Listed here are the density of states near the Fermi level, density and mean nearest-neighbour distance of 15 crystals of three elements, each value calculated with PBEsol in VASP.

\begin{tabular}{lrrr}
\hline
crystal & DOS within 0.2 eV of the Fermi level (states/eV per atom) & density (g/cm³) & mean nearest-neighbour distance (Å) \\
\hline
WSbP (Cmc2\_1) & 0.26 & 10.360 & 2.48 \\
InAg2Au (P4/mmm) & 0.29 & 12.319 & 2.89 \\
Al6Cu2Ir (P2/m) & 0.33 & 5.447 & 2.50 \\
SrNbO3 (Cmcm) & 0.34 & 6.046 & 2.15 \\
NaAlGa (P4/nmm) & 0.38 & 3.115 & 2.80 \\
WMoN2 (Pmc2\_1) & 0.41 & 12.876 & 2.15 \\
YGaAu (P6\_3/mmc) & 0.45 & 9.773 & 2.76 \\
V2NiSi6 (Immm) & 0.47 & 4.334 & 2.38 \\
RuWN (R3m) & 0.48 & 14.440 & 2.14 \\
IrRu3Si4 (Pm) & 0.49 & 9.431 & 2.43 \\
ThSbTe (P4/nmm) & 0.49 & 9.211 & 3.18 \\
TiVRe (Imma) & 0.50 & 10.468 & 2.65 \\
V6CN2 (P312) & 0.51 & 6.187 & 1.98 \\
Fe5Ni4Pt (P4/mmm) & 0.66 & 10.339 & 2.49 \\
Al2CoRh (C2/m) & 0.77 & 6.945 & 2.49 \\
\hline
\end{tabular}

The density and the mean nearest-neighbour distance do not appear to be related in any clear way here. The density of RuWN, 14.440 g/cm³, is the highest in the table, and that of NaAlGa, 3.115 g/cm³, is the lowest.